Bulk modulus, mean nearest-neighbour distance and transverse speed of sound across crystals that contain germanium

Table below has 7 crystals that contain germanium. Columns: bulk modulus, mean nearest-neighbour distance and transverse speed of sound. All values calculated with optB88-vdW in VASP.

| crystal | structure | bulk modulus (GPa) | mean nearest-neighbour distance (Å) | transverse speed of sound (km/s) |
|---|---|---|---|---|
| SiGe | zinc blende | 72.6 | 2.422 | 3.8 |
| SiGe | wurtzite | 73.5 | 2.417 | 3.8 |
| GeTe | R3m | 34.4 | 2.856 | 2.0 |
| GeCO4 | I-4 | 64.8 | 1.470 | 3.1 |
| GeO2 | rutile | 219.8 | 1.914 | 4.5 |
| GeTe | NiAs type | 47.4 | 3.047 | 2.2 |
| NbGe2 | I4/mmm | 135.3 | 2.786 | 3.7 |

Sorting by bulk modulus roughly sorts by transverse speed of sound too. A higher bulk modulus mostly goes with a higher transverse speed of sound. NbGe2 is an exception with respect to SiGe (zinc blende). Its bulk modulus is higher (135.3 GPa against 72.6 GPa), but its transverse speed of sound is lower (3.7 km/s against 3.8 km/s). Largest value of transverse speed of sound is for GeO2 (4.5 km/s). Smallest is for GeTe (R3m) (2.0 km/s).